This table gives calculated values of the change in volume per atom, distance to the site's neighbours and density of states near the Fermi level for 11 oxygen-doped crystals. The calculations were carried out with PBEsol in VASP 6.6.1.

\begin{tabular}{lrrrrr}
\hline
crystal & crystal structure & defect & change in volume (\%) & mean distance to neighbours (Å) & DOS within 0.4 eV of the Fermi level (states/eV per atom) \\
\hline
Hf4BC3 & Pm-3m & O-doped, cell of 32 atoms & -1.00 & 2.311 & 0.196 \\
TaC & WC type & O-doped, cell of 36 atoms & -0.23 & 2.303 & 0.691 \\
Ti4CN & I-4m2 & O-doped, cell of 30 atoms & -0.12 & 2.089 & 0.564 \\
HfTi3N2 & Amm2 & O-doped, cell of 24 atoms & -0.07 & 2.103 & 0.498 \\
GaInAsN & P3m1 & O-doped, +2.4\% biaxial strain in the (0001) plane, cell of 36 atoms & 0.02 & 2.312 & 0.319 \\
Zr4HfN5 & R-3m & O-doped, cell of 30 atoms & 0.09 & 2.347 & 0.330 \\
ZrTi4N5 & I4/m & O-doped, cell of 30 atoms & 0.29 & 2.236 & 0.432 \\
MoN & P6\_3/mmc & O-doped, cell of 32 atoms & 0.35 & 2.214 & 0.457 \\
TaMoN2 & P3m1 & O-doped, cell of 32 atoms & 0.45 & 2.244 & 0.335 \\
Fe3N & P6\_322 & O-doped, cell of 24 atoms & 0.92 & 1.938 & 0.907 \\
InN & rock salt & O-doped, cell of 32 atoms & 1.18 & 2.376 & 0.054 \\
\hline
\end{tabular}

In this set, O-doped Fe3N stands at the top in density of states near the Fermi level, with 0.907 states/eV per atom, and O-doped InN at the bottom, with 0.054 states/eV per atom. A higher density of states near the Fermi level usually goes together with a smaller distance to the site's neighbours in this table. The comparison of O-doped TaC with O-doped MoN runs against this pattern. Although O-doped TaC has a higher density of states near the Fermi level (0.691 states/eV per atom versus 0.457 states/eV per atom), its distance to the site's neighbours of 2.303 Å is larger than that of O-doped MoN (2.214 Å). O-doped Zr4HfN5 and O-doped Hf4BC3 also do not follow the tendency. Of the two, O-doped Zr4HfN5 has the higher density of states near the Fermi level, 0.330 states/eV per atom against 0.196 states/eV per atom. Its distance to the site's neighbours, however, is larger, at 2.347 Å against 2.311 Å for O-doped Hf4BC3.